# Calculated maximum shift of a host atom and defect formation energy for point defects in crystals that contain sulfur

Each of the 8 point defects in crystals that contain sulfur in the table was calculated with PET-MAD-S 1.6+D3(BJ) in UPET, and the table gives the resulting maximum shift of a host atom and defect formation energy.

```json
[
  {"crystal": "WMoS4", "crystal structure": "P-6m2", "defect": "W interstitial, cell of 25 atoms", "max. shift of a host atom (Å)": 3.09, "defect formation energy (eV)": 1.696},
  {"crystal": "Sn2SeS3", "crystal structure": "P3m1", "defect": "Se vacancy, cell of 23 atoms", "max. shift of a host atom (Å)": 0.57, "defect formation energy (eV)": 1.731},
  {"crystal": "ZnCdSeS", "crystal structure": "P3m1", "defect": "Cd vacancy, cell of 35 atoms", "max. shift of a host atom (Å)": 0.23, "defect formation energy (eV)": 3.921},
  {"crystal": "ZnHgSeS", "crystal structure": "P3m1", "defect": "Hg vacancy (next to 3 S and 1 Se), cell of 31 atoms", "max. shift of a host atom (Å)": 0.33, "defect formation energy (eV)": 1.816},
  {"crystal": "HfSnSe2S2", "crystal structure": "P2/m", "defect": "Sn interstitial, cell of 25 atoms", "max. shift of a host atom (Å)": 0.39, "defect formation energy (eV)": 0.570},
  {"crystal": "PtSnS4", "crystal structure": "P2/m", "defect": "S-on-Pt antisite, −2.25% biaxial strain in the (001) plane, cell of 24 atoms", "max. shift of a host atom (Å)": 0.62, "defect formation energy (eV)": 2.598},
  {"crystal": "W2Se3S", "crystal structure": "Pmn2_1", "defect": "Se vacancy (site 2 of 3), cell of 23 atoms", "max. shift of a host atom (Å)": 0.21, "defect formation energy (eV)": 3.326},
  {"crystal": "SnS2", "crystal structure": "–", "defect": "S-on-Sn antisite, sheet, cell of 36 atoms", "max. shift of a host atom (Å)": 0.13, "defect formation energy (eV)": 4.107}
]
```

In most pairs of crystals, the one with the larger maximum shift of a host atom has the lower defect formation energy. The tendency does not hold for the S-on-Pt antisite in PtSnS4 and the Sn interstitial in HfSnSe2S2. Although the maximum shift of a host atom of the S-on-Pt antisite in PtSnS4 is larger (0.62 Å compared with 0.39 Å), its defect formation energy of 2.598 eV is higher than the 0.570 eV of the Sn interstitial in HfSnSe2S2. Averaged over the 5 crystals that contain selenium, the maximum shift of a host atom is 0.35 Å, while the remaining crystals average 1.28 Å. The defect energies are given for neutral defects, with atoms exchanged with the pure elements.